**Volumes per atom across a set of crystals of four elements**

Using UPET with PET-OMAD-S, the volumes per atom were calculated for 8 crystals of four elements, and the results are collected in the table below. The mean atomic mass is included for comparison. It is found from the formula rather than from the calculations.

```
crystal              volume per atom (Å³)  mean atomic mass (u)
Ge3TeSeS (P3m1)                      22.4                  76.1
Sc2CuAgS4 (I-42m)                    21.6                  48.7
AlAg2Ir2As (P4mm)                    16.6                 117.0
AlIn3P3N (Amm2)                      21.4                  59.8
Hf2TiTaSi4 (Pmmm)                    16.0                  87.3
Ag6AsPS6 (R3)                        20.2                  67.5
AlIn3AsP3 (Aem2)                     24.7                  67.4
MgCo6Si3Ge3 (P-6m2)                  12.1                  52.3
```

AlIn3AsP3 has the largest volume per atom in the table (24.7 Å³), while the smallest volume per atom belongs to MgCo6Si3Ge3 (12.1 Å³). Comparing the volume per atom with the mean atomic mass does not show a clear pattern in this table. If the table is split, the 3 crystals that contain phosphorus give a mean volume per atom of 22.1 Å³, and the remaining crystals give 17.7 Å³.